For each of 9 crystals of three elements, the workflow calculated the transverse speed of sound, density, Poisson's ratio and Young's modulus with PET-OMAD-S, using UPET. The results are collected in the following table.

```
crystal,transverse speed of sound (km/s),density (g/cm³),Poisson's ratio,Young's modulus (GPa)
ZrNiSi (Pnma),3.7,6.753,0.2532,237
Na4HF3 (Pm-3m),3.5,2.441,0.1918,71
ZrGeO4 (I-4m2),3.3,5.083,0.3602,149
V2RuW (Heusler),3.2,11.791,0.2937,307
AlInF6 (R-3),3.0,4.110,0.0748,78
RuWN2 (R-3m),2.5,13.390,0.3884,228
Cd3PbS4 (Pm-3m),2.2,6.601,0.2989,81
Ba4BiSb (P4/mmm),1.6,5.773,0.2486,35
GaInSb2 (R-3m),1.5,7.045,0.3639,45
```

In general, a higher Poisson's ratio goes along with a higher density in these crystals, with some exceptions. The comparison between ZrGeO4 and ZrNiSi departs from this pattern, since ZrGeO4 has the higher Poisson's ratio, 0.3602 against 0.2532, while its density is lower, 5.083 g/cm³ against 6.753 g/cm³. A similar Poisson's ratio, 0.2937 for V2RuW and 0.2989 for Cd3PbS4, does not lead to a similar density here: the values are 11.791 g/cm³ and 6.601 g/cm³. Of the crystals in the table, RuWN2 has the highest density, at 13.390 g/cm³, and Na4HF3 the lowest density, at 2.441 g/cm³.